### Computed gap between filled and empty levels, maximum atomic spin moment, outward shift of the neighbours and maximum shift of a host atom for point defects in crystals that contain titanium

Below are calculated gap between filled and empty levels, maximum atomic spin moment, outward shift of the neighbours and maximum shift of a host atom for 8 point defects in crystals that contain titanium. The values come from PBEsol calculations run in the unnamed plane-wave code.

| crystal | crystal structure | defect | gap between filled and empty levels (eV) | max. spin moment of an atom (μB) | mean outward shift of neighbours (Å) | max. shift of a host atom (Å) |
|---|---|---|---|---|---|---|
| TiPtGe | half-Heusler | Ti-on-Pt antisite, cell of 48 atoms | 0.0 | 1.0 | 0.008 | 0.041 |
| HfTiCo2Sb2 | R3m | Co-on-Hf antisite, cell of 24 atoms | 0.0 | 2.2 | -0.029 | 0.048 |
| ZrHf2TiO8 | I-4 | Ti vacancy, cell of 47 atoms | 0.1 | 0.6 | 0.240 | 0.249 |
| Hf2TiVO8 | Pm | O vacancy (site 1 of 8), cell of 23 atoms | 0.1 | 0.7 | 0.023 | 0.374 |
| TiO2 | I4_1/amd | Ti vacancy, cell of 29 atoms | 0.0 | 0.5 | 0.189 | 0.421 |
| Zr2HfTiO8 | C222 | Zr vacancy, cell of 35 atoms | 0.1 | 0.7 | 0.233 | 0.610 |
| SrTiO3 | I4/mcm | Sr-on-Ti antisite, cell of 40 atoms | 0.5 | 0.4 | 0.239 | 0.797 |
| HfTiO4 | Pmc2_1 | Hf vacancy, cell of 23 atoms | 0.3 | 0.6 | -0.339 | 2.890 |

The largest maximum shift of a host atom belongs to the Hf vacancy in HfTiO4 and the smallest maximum shift of a host atom to the Ti-on-Pt antisite in TiPtGe. Across the table, maximum shift of a host atom and gap between filled and empty levels largely rise together. Compare the Ti vacancy in TiO2 and the Ti vacancy in ZrHf2TiO8: maximum shift of a host atom 0.421 Å and 0.249 Å, gap between filled and empty levels 0.0 eV and 0.1 eV. Despite the larger maximum shift of a host atom, the Ti vacancy in TiO2 has the smaller gap between filled and empty levels.